Listed here are 11 films with (110) faces that contain antimony together with their electron affinity, ionisation energy and band gap, which were obtained from HSE06 calculations in VASP. For every crystal, the structure entering these calculations had first been relaxed with PBEsol.

| crystal | crystal structure | film | electron affinity (eV) | ionisation energy (eV) | band gap (eV) |
|---|---|---|---|---|---|
| ScPdSb(110) | – | 9 Å, Sb at the surface | 3.511 | 3.89 | 0.38 |
| GaSb(110) | zinc blende | 10.8 Å | 3.801 | 4.87 | 1.07 |
| AlSb(110) | zinc blende | 13.1 Å | 4.036 | 5.28 | 1.24 |
| InSb(110) | zinc blende | 13.8 Å | 3.696 | 4.87 | 1.17 |
| Ga2BiSb(110) | – | 9 Å, Bi at the surface | 3.436 | 4.36 | 0.93 |
| Al3Sb2P(110) | Cmc2_1 | 12.5 Å | 3.700 | 5.57 | 1.87 |
| Al2SbAs(110) | – | 8 Å, Sb at the surface | 4.039 | 5.19 | 1.15 |
| Ti2Rh2SbAs(110) | – | 8 Å, Sb at the surface | 3.985 | 4.42 | 0.43 |
| Ga2SbAs(110) | – | 9 Å, As at the surface | 3.830 | 5.08 | 1.25 |
| In3SbAs2(110) | – | 13 Å, Sb at the surface | 3.881 | 4.86 | 0.97 |
| Sb4Te3Se3(110) | P-1 | 7.0 Å | 4.088 | 5.30 | 1.21 |

With 5.57 eV, Al3Sb2P(110) shows the highest ionisation energy in the table, while the lowest ionisation energy, 3.89 eV, belongs to ScPdSb(110). Moving to entries with a larger band gap, one usually finds that the ionisation energy is higher as well. One deviation concerns Ga2SbAs(110) and Sb4Te3Se3(110), where the band gap is larger for Ga2SbAs(110) (1.25 eV, compared with 1.21 eV for Sb4Te3Se3(110)) but the ionisation energy of Ga2SbAs(110) (5.08 eV) is lower than that of Sb4Te3Se3(110) (5.30 eV). A mean ionisation energy of 5.35 eV is found for the 3 entries that contain aluminium, while the remaining entries give 4.71 eV.